## Calculated lattice parameter b, volume per atom and density of states near the Fermi level for crystals of space group Pmmm that contain copper

We calculated the lattice parameter b, volume per atom and density of states near the Fermi level of 11 crystals of space group Pmmm that contain copper with PBE, using CP2K 2026.2. The results are shown in the table below.

| crystal | b (Å) | volume per atom (Å³) | DOS within 0.2 eV of the Fermi level (states/eV per atom) |
|---|---|---|---|
| TaGaNi3Cu3 | 3.9148 | 12.613 | 1.0 |
| Sc2Cu3Ru3C2 | 4.1115 | 13.306 | 0.4 |
| Al4NiCu2Pt | 5.8844 | 13.435 | 0.3 |
| Al4NiCu2Ag | 5.8530 | 13.912 | 0.2 |
| Zn4Cu2AuRh | 5.5524 | 14.117 | 0.3 |
| AlCoCu | 3.9548 | 14.324 | 0.6 |
| AlCuAgPt | 3.9131 | 14.886 | 0.4 |
| CuPt3 | 3.9213 | 14.927 | 1.4 |
| AlCuRh | 4.0613 | 16.407 | 0.4 |
| InCuAgPt | 4.0074 | 16.671 | 0.4 |
| AlCuAg | 4.3743 | 18.460 | 0.4 |

Among these crystals, the lattice parameter b is largest for Al4NiCu2Pt, where it reaches 5.8844 Å. It is smallest for AlCuAgPt, at 3.9131 Å. In this table, a larger lattice parameter b mostly comes with a lower density of states near the Fermi level. We should read this as a tendency, since not every pair of crystals follows it. AlCoCu does not follow this pattern. Its lattice parameter b of 3.9548 Å is larger than the 3.9131 Å of AlCuAgPt, yet its density of states near the Fermi level, 0.6 states/eV per atom, is higher than that of AlCuAgPt (0.4 states/eV per atom). On average, the lattice parameter b is 5.2174 Å for the 3 crystals that contain nickel and 4.2370 Å for all the others. TaGaNi3Cu3 and AlCuAgPt have nearly the same lattice parameter b, 3.9148 Å and 3.9131 Å, but their density of states near the Fermi level differs clearly: 1.0 states/eV per atom against 0.4 states/eV per atom.

One point to remember is that some of these crystals exist only on paper. Calculations of this kind do not show whether they can all be made.